Computed maximum zone-centre phonon frequency without LO shift, Young's modulus and transverse speed of sound across crystals that contain calcium

Here are calculated values for 10 crystals that contain calcium, covering maximum zone-centre phonon frequency without LO shift, Young's modulus and transverse speed of sound, obtained with LDA using GPAW 26.7.0.

\begin{tabular}{lrrr}
\hline
crystal & max. phonon at Γ, no LO shift (cm⁻¹) & Young's modulus (GPa) & transverse speed of sound (km/s) \\
\hline
NaCaP (P-62m) & 301 & 86.98 & 3.8 \\
CaLiAs (P-6m2) & 470 & 77.92 & 3.1 \\
CaScGeH (P-6m2) & 1159 & 74.32 & 2.8 \\
RbCaCl3 (cubic perovskite) & 317 & 39.67 & 2.4 \\
CsCaCl3 (cubic perovskite) & 303 & 43.67 & 2.3 \\
CaAgTeF (P4/nmm) & 282 & 77.44 & 2.2 \\
CaMoS4 (I4\_1/a) & 487 & 38.36 & 2.1 \\
CaTlCl3 (cubic perovskite) & 335 & 36.40 & 1.8 \\
CaLiBi (half-Heusler) & 246 & 37.81 & 1.7 \\
CaZnSbF (P4/nmm) & 285 & 34.38 & 1.5 \\
\hline
\end{tabular}

There is a general tendency for the Young's modulus to be higher where the transverse speed of sound is higher, with some exceptions. One pair that goes against the trend is RbCaCl3 and CaAgTeF. The transverse speed of sound is 2.4 km/s for RbCaCl3 and 2.2 km/s for CaAgTeF, while the Young's modulus is 39.67 GPa and 77.44 GPa, so the Young's modulus of RbCaCl3 is lower despite its higher transverse speed of sound. The 3 crystals that contain chlorine have a mean Young's modulus of 39.91 GPa, against 61.03 GPa for the rest. The Young's modulus spans from 34.38 GPa for CaZnSbF up to 86.98 GPa for NaCaP.